# Table of minimum direct gaps for crystals of space group P3_121

The 6 crystals of space group P3_121 in the table come with their minimum direct gaps. These are HSE06@PBE results from GPAW. All calculations start from structures relaxed with LDA. The mean atomic mass is not a calculated result. It follows from the formula.

```
crystal,mean atomic mass (u),minimum direct gap (eV)
SiO2,20.03,8.147
GaNO4,24.62,6.535
GaPO4,27.45,6.901
GaSbO4,42.58,3.854
SnO2,50.24,3.044
TaGaO4,52.44,6.534
```

Of all entries, SiO2 has the largest minimum direct gap, 8.147 eV. SnO2 has the smallest one, 3.044 eV. Where the minimum direct gap is larger, the mean atomic mass is usually lower.

An example against the trend: GaPO4 has a minimum direct gap of 6.901 eV, GaNO4 one of 6.535 eV. The mean atomic mass of GaPO4 is 27.45 u, which is higher than 24.62 u for GaNO4. GaNO4 has a minimum direct gap of 6.535 eV and TaGaO4 one of 6.534 eV. Their mean atomic mass values, 24.62 u and 52.44 u, lie well apart.